# Density of states near the Fermi level and mean nearest-neighbour distance for crystals that contain titanium

For 14 crystals that contain titanium we ran r2SCAN calculations in VASP 6.6.1. The table shows the resulting density of states near the Fermi level and mean nearest-neighbour distance.

| crystal | DOS within 0.2 eV of the Fermi level (states/eV per atom) | mean nearest-neighbour distance (Å) |
|---|---|---|
| TiW2 (Fmmm) | 0.923 | 2.7147 |
| Ti3Ge3SnC (Cm) | 0.516 | 2.2723 |
| TiTaMo4 (P2/m) | 0.779 | 2.7075 |
| Ti2NiIr (Heusler) | 0.910 | 2.6431 |
| TiAl6Ni (C2/m) | 0.372 | 2.6157 |
| Ti3IrSi4 (Pm) | 0.487 | 2.4757 |
| TiSi (CsCl type) | 1.437 | 2.6867 |
| TiTaCu2 (P-6m2) | 0.967 | 2.7462 |
| Ti6FeTeS (P-6) | 0.904 | 2.5067 |
| Ti2Ta3C5 (I4/mmm) | 0.291 | 2.1633 |
| TiNb2NiCu6 (P4mm) | 0.759 | 2.5084 |
| Ti3Hg (Pm-3n) | 0.754 | 2.6647 |
| TiTaSn2O6 (P4/mmm) | 0.327 | 2.1278 |
| TiO (P-62m) | 0.110 | 2.0124 |

If you compare pairs of crystals, the one with the larger mean nearest-neighbour distance mostly also has the higher density of states near the Fermi level. The tendency does not hold for Ti3Hg and Ti6FeTeS. The mean nearest-neighbour distance of Ti3Hg is 2.6647 Å and that of Ti6FeTeS is 2.5067 Å, but the density of states near the Fermi level of Ti3Hg (0.754 states/eV per atom) is lower than that of Ti6FeTeS (0.904 states/eV per atom).